## Volume per atom and minimum direct gap of crystals of two elements

For 12 crystals of two elements, we calculate the volume per atom and minimum direct gap with HISS+SOC, running the calculations in the unnamed plane-wave code, and collect the results in the table below. Unlike the other columns, the mean atomic mass needs no calculation beyond the formula itself.

```
crystal  structure  mean atomic mass (u)  volume per atom (Å³)  minimum direct gap (eV)
GeTe           R3m                   100                  27.9                    1.204
SrO      rock salt                    52                  16.9                    5.587
ZrS2        Pca2_1                    52                  19.9                    2.409
TiS2        Pca2_1                    37                  17.0                    1.569
SnS2          Pbcn                    61                  21.6                    0.399
CdO       wurtzite                    64                  16.0                    1.866
PbO      rock salt                   112                  17.3                    0.158
BaO       P6_3/mmc                    77                  24.5                    4.083
BeO       wurtzite                    13                   6.8                   10.995
HfS2        Pca2_1                    81                  19.6                    2.736
BeO      rock salt                    13                   5.8                   12.270
WO3      ReO3 type                    58                  13.3                    3.239
```

Crystals with a larger volume per atom mostly have a higher mean atomic mass as well. Compare ZrS2 with CdO. The volume per atom is larger for ZrS2, 19.9 Å³ against 16.0 Å³, and still the mean atomic mass of ZrS2 is lower: 52 u against 64 u.